Crystals of three elements compared by density, bulk modulus and shear modulus

Each row is one of 8 crystals of three elements. The columns give density, bulk modulus and shear modulus. Every value was calculated with r2SCAN+D3(BJ)-ATM, using the unnamed code.

| crystal | structure | density (g/cm³) | bulk modulus (GPa) | shear modulus (GPa) |
|---|---|---|---|---|
| In2TeS | P3m1 | 5.2 | 24.6 | 13.76 |
| In4SbAs3 | P-43m | 5.6 | 54.8 | 25.83 |
| Na3LiH4 | Pm-3m | 1.4 | 27.9 | 25.84 |
| MoSeS | P-6m2 | 5.9 | 51.4 | 35.76 |
| WMo3S8 | Cm | 5.6 | 55.4 | 38.02 |
| Ga3Sb2As | I-4m2 | 5.5 | 60.5 | 38.32 |
| Hf3TiN4 | Cmmm | 12.0 | 280.2 | 174.17 |
| HfSi3O8 | P2/m | 6.1 | 290.0 | 178.43 |

Sorting by bulk modulus roughly sorts by density too. The crystals with a higher bulk modulus mostly show a higher density. Ga3Sb2As goes against this trend. Its bulk modulus is higher than that of MoSeS, 60.5 GPa against 51.4 GPa. Yet its density is lower, 5.5 g/cm³ against 5.9 g/cm³. The density spans from 1.4 g/cm³ for Na3LiH4 to 12.0 g/cm³ for Hf3TiN4.